# Computed ionisation energy, band gap and electron affinity of films with (11-20) faces

We calculated the ionisation energy, band gap and electron affinity of 14 films with (11-20) faces with PBE+D3. The calculations were run in SIESTA, and the results are collected in the table below. All structures were first relaxed with PBE. Only then were the listed properties calculated, with a different method.

| crystal | crystal structure | film | ionisation energy (eV) | band gap (eV) | electron affinity (eV) |
|---|---|---|---|---|---|
| AlN(11-20) | wurtzite | 7.8 Å | 5.61 | 2.780 | 2.8 |
| Cs3HBr2(11-20) | P-6m2 | 7.3 Å | 3.09 | 2.718 | 0.4 |
| NaLaSeO(11-20) | R3m | 8.0 Å | 4.34 | 2.555 | 1.8 |
| MgZnO2(11-20) | P3m1 | 9.9 Å | 5.49 | 2.131 | 3.4 |
| Al3As2P(11-20) | P3m1 | 4.0 Å | 5.62 | 2.102 | 3.5 |
| AlGaO3(11-20) | R3c | 4.9 Å | 6.75 | 1.890 | 4.9 |
| Al2In3SbAs4(11-20) | R3m | 4.3 Å | 5.18 | 1.704 | 3.5 |
| Al2AsP(11-20) | P3m1 | 11.9 Å | 5.38 | 1.646 | 3.7 |
| GaInAsP(11-20) | P3m1 | 8.3 Å | 5.15 | 1.523 | 3.6 |
| NaGeN(11-20) | P6_3mc | 4.7 Å | 3.06 | 1.225 | 1.8 |
| AlInCdO4(11-20) | R3m | 6.7 Å | 5.98 | 1.216 | 4.8 |
| Al2InN3(11-20) | P3m1 | 9.8 Å | 5.13 | 1.198 | 3.9 |
| InBSbP(11-20) | P3m1 | 7.9 Å | 4.61 | 0.861 | 3.7 |
| Al4BiSbAs2(11-20) | R3m | 10.7 Å | 4.52 | 0.377 | 4.1 |

Of the crystals listed, AlN(11-20) has the largest band gap, at 2.780 eV, and Al4BiSbAs2(11-20) has the smallest band gap, at 0.377 eV. Broadly, the electron affinity moves against the band gap: a larger band gap mostly goes with a smaller electron affinity. Compare AlGaO3(11-20) with InBSbP(11-20): the band gap of AlGaO3(11-20) is larger (1.890 eV against 0.861 eV), while its electron affinity is larger (4.9 eV against 3.7 eV). This runs against the tendency. A similar band gap does not guarantee a similar electron affinity. For NaGeN(11-20) and AlInCdO4(11-20) the band gap is 1.225 eV and 1.216 eV, while the electron affinity is 1.8 eV and 4.8 eV. For the 3 crystals that contain antimony, the mean band gap comes to 0.981 eV. The remaining crystals give a mean of 1.908 eV.